**Calculated electron affinity and ionisation energy: single layers that contain sulfur**

This table covers 6 single layers that contain sulfur. For each crystal it gives electron affinity and ionisation energy, as calculated with rev-vdW-DF2 in VASP 6.6.1. The structures used here come from an earlier relaxation with r2SCAN.

```json
[
  {"crystal": "HfSeS", "electron affinity (eV)": 5.163, "ionisation energy (eV)": 6.0},
  {"crystal": "GeBiSbS4", "electron affinity (eV)": 5.233, "ionisation energy (eV)": 5.9},
  {"crystal": "Hf4TeSe3S4", "electron affinity (eV)": 5.147, "ionisation energy (eV)": 5.7},
  {"crystal": "Hf2TeSeS2", "electron affinity (eV)": 5.076, "ionisation energy (eV)": 5.6},
  {"crystal": "Hf4Te3SeS4", "electron affinity (eV)": 5.020, "ionisation energy (eV)": 5.2},
  {"crystal": "HfTeS", "electron affinity (eV)": 5.017, "ionisation energy (eV)": 5.0}
]
```

Of the crystals in the table, GeBiSbS4 has the largest electron affinity, at 5.233 eV. The smallest electron affinity belongs to HfTeS, at 5.017 eV. Crystals with a higher ionisation energy mostly have a larger electron affinity as well. The rule has exceptions. The tendency fails for HfSeS and GeBiSbS4. The ionisation energy is 6.0 eV for HfSeS and 5.9 eV for GeBiSbS4. The electron affinity is 5.163 eV for HfSeS and 5.233 eV for GeBiSbS4, so that of HfSeS is smaller.